For 7 crystals that contain oxygen, the minimum optical phonon frequency, elastic constant C12 and shear modulus given here were computed with MACE-MPA-0, using MACE.

| crystal | structure | min. optical phonon at Γ (cm⁻¹) | C12 (GPa) | shear modulus (GPa) |
|---|---|---|---|---|
| CuScO2 | P6_3/mmc | 40 | 74 | 41 |
| Ba3Ta2SnO9 | P-3m1 | -101 | 74 | 41 |
| HfSiGeSnO8 | I-4m2 | 102 | 75 | 76 |
| ZrSiO4 | F-43m | 48 | 93 | 16 |
| AlFe2BiO6 | R3 | 105 | 129 | 60 |
| ScTaBO | P-6m2 | 82 | 158 | 117 |
| ZrHfTaO6 | P3m1 | 72 | 179 | 92 |

No crystal here exceeds ScTaBO in shear modulus, and none falls below ZrSiO4, whose value of 16 GPa compares with 117 GPa for ScTaBO. On the whole, the elastic constant C12 follows the shear modulus. Where the shear modulus is higher, the elastic constant C12 is usually higher too. Not every pair follows it, however. For CuScO2 the shear modulus is 41 GPa and for ZrSiO4 it is 16 GPa, so CuScO2 has the higher shear modulus, but its elastic constant C12 of 74 GPa is lower than the 93 GPa found for ZrSiO4.

Some frequencies in the table are listed with a negative sign. These are imaginary frequencies, and their presence means that the structure is not stable as given.